Results for point defects in crystals that contain nickel: change in volume per atom and distance to the site's neighbours

The table below lists the change in volume per atom and distance to the site's neighbours of 8 point defects in crystals that contain nickel, calculated with SevenNet-0 in SevenNet 0.13.0.

```
crystal      crystal structure                      defect  change in volume (%)  mean distance to neighbours (Å)
Al4Co3Ni                 Im-3m   B-doped, cell of 32 atoms                 -1.28                             2.44
Ni                         fcc  Cu-doped, cell of 27 atoms                  0.29                             2.48
Al5Ni2                  I4/mmm                      20% Zn                 -0.46                             2.56
Al4NiRu                   R-3m  Pd-doped, cell of 24 atoms                  0.58                             2.59
Fe3Co4Ni5                   Pm                      20% Au                  5.61                             2.61
CoNiTe2                  P-3m1                    8.33% Sb                 -0.37                             2.64
Fe2Ni2PdPt3               Cmmm                    16.7% Au                  1.25                             2.69
Al3Ni                     Cmmm                    12.5% Pd                  1.57                             2.77
```

There was a general trend in the table for the distance to the site's neighbours to be larger when the change in volume per atom was larger. Pd-doped Al4NiRu and CoNiTe2 with 8.33% Sb went against the tendency. The change in volume per atom was larger for Pd-doped Al4NiRu (0.58 %) than for CoNiTe2 with 8.33% Sb (-0.37 %), while the distance to the site's neighbours of Pd-doped Al4NiRu (2.59 Å) was smaller than that of CoNiTe2 with 8.33% Sb (2.64 Å). The change in volume per atom ranged from -1.28 % for B-doped Al4Co3Ni to 5.61 % for Fe3Co4Ni5 with 20% Au.